Table of shear modulus, density and Debye temperature for crystals of three elements

The table below lists shear modulus, density and Debye temperature for 9 crystals of three elements. These are calculated values, obtained with PET-OMat-S using UPET 0.3.1.

| crystal | structure | shear modulus (GPa) | density (g/cm³) | elastic Debye temperature (K) |
|---|---|---|---|---|
| Li4AgCl5 | Immm | 15.67 | 2.832 | 296.4 |
| Al3Ga5C6 | Pm | 96.55 | 4.857 | 637.2 |
| NbAl2Ni | I-4m2 | 46.13 | 5.758 | 385.5 |
| Al2InN3 | P-3m1 | 129.93 | 5.878 | 721.7 |
| Al4Ni3Rh | P4/mmm | 61.86 | 6.447 | 446.2 |
| Nb5Te2S2 | C2/m | 60.19 | 7.427 | 350.2 |
| TiCr2Mo | Heusler | 53.99 | 7.527 | 376.3 |
| Hf3VO8 | C2/m | 101.72 | 8.160 | 510.5 |
| CoAgAu2 | C2/m | 25.30 | 14.165 | 177.2 |

Looking at the Debye temperature, the range runs from 177.2 K for CoAgAu2 up to 721.7 K for Al2InN3. Crystals with a higher Debye temperature tend to have a higher shear modulus as well, though this is a tendency rather than a strict rule. NbAl2Ni and Nb5Te2S2 are a case where the trend breaks. Although NbAl2Ni has the higher Debye temperature, at 385.5 K versus 350.2 K, its shear modulus is lower, at 46.13 GPa versus 60.19 GPa. Splitting the table helps here: the 4 crystals that contain aluminium average 547.6 K in Debye temperature, the others 342.1 K.